The table lists the density, formation energy and mean nearest-neighbour distance of 17 crystals that contain nitrogen, calculated with r2SCAN in the unnamed code. Mean atomic masses follow from the formulas, not from the calculations.

```
crystal,structure,density (g/cm³),formation energy (eV/atom),mean nearest-neighbour distance (Å),mean atomic mass (u)
ZnSnN2,Pna2_1,6.538,-0.09,2.0497,53.03
WMoN,R3m,13.543,-0.23,2.1534,97.93
AlIn4N5,R3m,6.352,-0.31,2.0738,55.63
VW3CN3,P3m1,13.784,-0.44,2.1515,82.06
Li2MnN2,P-3m1,3.891,-0.64,1.9444,19.37
NbMo2CN2,P-6m2,8.646,-0.71,2.1917,54.14
ZrNbMo2N4,P4/mmm,8.348,-0.83,2.1799,54.01
Ta7NbC2N2,Pm,14.340,-0.83,2.1713,117.63
ScAlIn2N4,P-42m,5.362,-0.86,2.0023,44.70
Al2PN,P-4m2,2.775,-0.87,2.0625,24.74
Al2Ga3InN6,P31m,5.498,-0.88,1.9295,38.50
ScGaN2O8,P-4,3.128,-0.97,1.4626,22.56
Mg2SiGeN4,I-4,3.832,-1.02,1.8508,25.67
Sc3Al3Ga3In2BN12,P3,4.845,-1.02,1.8959,34.73
YTaN2,P6_3/mmc,10.259,-1.64,2.2692,74.47
TiN,rock salt,5.420,-1.95,2.1163,30.94
ScZrN2,Pmmn,5.827,-2.11,2.2612,41.05
```

Of these crystals, Ta7NbC2N2 has the highest density, at 14.340 g/cm³, and Al2PN the lowest density, at 2.775 g/cm³. Density and mean atomic mass tend to rise together: a higher density mostly means a higher mean atomic mass. The tendency fails for Li2MnN2 compared with Al2PN: density 3.891 g/cm³ against 2.775 g/cm³, yet mean atomic mass 19.37 u against 24.74 u, so its mean atomic mass is lower despite its higher density. Compared with Li2MnN2, Al2PN has heavier atoms yet a lower density. The cause is its larger volume per atom, 14.801 Å³ against 8.266 Å³. ZrNbMo2N4 is also an exception: its density is higher than that of AlIn4N5 (8.348 g/cm³ against 6.352 g/cm³), yet its mean atomic mass, 54.01 u, is lower than the 55.63 u of AlIn4N5. Density is mean atomic mass over volume per atom. For AlIn4N5 the volume per atom is 14.542 Å³, for ZrNbMo2N4 only 10.743 Å³, so AlIn4N5 is less dense despite its heavier atoms.